The table lists maximum shift of a host atom and maximum gap near the Fermi level for 12 point defects in crystals that contain arsenic. All values were calculated with LDA in GPAW.

\begin{tabular}{lrrrr}
\hline
crystal & crystal structure & defect & max. shift of a host atom (Å) & max. gap near the Fermi level (eV) \\
\hline
Ga6AsP5 & P3m1 & As-on-P antisite (site 2 of 5), cell of 36 atoms & 0.1 & 1.29 \\
Ga2AsP & Cmm2 & As-on-P antisite (site 2 of 2), cell of 32 atoms & 0.1 & 1.05 \\
Al6As5P & P3m1 & P-on-As antisite (site 4 of 5), cell of 36 atoms & 0.1 & 1.28 \\
As2Se3 & – & Se-on-As antisite (6-fold site), sheet, cell of 30 atoms & 0.1 & 0.46 \\
Al2InAs3 & P3m1 & Li interstitial, cell of 25 atoms & 0.1 & 0.93 \\
Al4GaAsP4 & Cm & Ga interstitial, cell of 31 atoms & 0.2 & 0.96 \\
AlGa4As5 & Cm & Ga vacancy (site 1 of 4), cell of 29 atoms & 0.3 & 0.69 \\
GaAlAs2 & Cm & As vacancy (site 4 of 4), cell of 35 atoms & 0.5 & 0.44 \\
AlBAs2 & R3m & As vacancy (next to 1 B), cell of 27 atoms & 0.5 & 0.50 \\
Si3As4 & P-43m & Si vacancy, cell of 27 atoms & 0.8 & 0.33 \\
Al3Ga4As7 & Cm & As vacancy (site 4 of 7), cell of 27 atoms & 0.9 & 0.26 \\
GaBSbAs & R3m & Ga interstitial, cell of 29 atoms & 2.4 & 0.53 \\
\hline
\end{tabular}

The largest maximum gap near the Fermi level is that of the As-on-P antisite in Ga6AsP5, at 1.29 eV. The smallest maximum gap near the Fermi level is that of the As vacancy in Al3Ga4As7, at 0.26 eV. Maximum gap near the Fermi level and maximum shift of a host atom tend to move in opposite directions. Where the maximum gap near the Fermi level is larger, the maximum shift of a host atom is mostly smaller. Compare the Ga interstitial in Al4GaAsP4 with the Se-on-As antisite in As2Se3. The Ga interstitial in Al4GaAsP4 has the larger maximum gap near the Fermi level (0.96 eV against 0.46 eV), but its maximum shift of a host atom is larger (0.2 Å against 0.1 Å). Crystals that contain phosphorus number 4. On average their maximum gap near the Fermi level is 1.15 eV. For the remaining crystals it is 0.52 eV.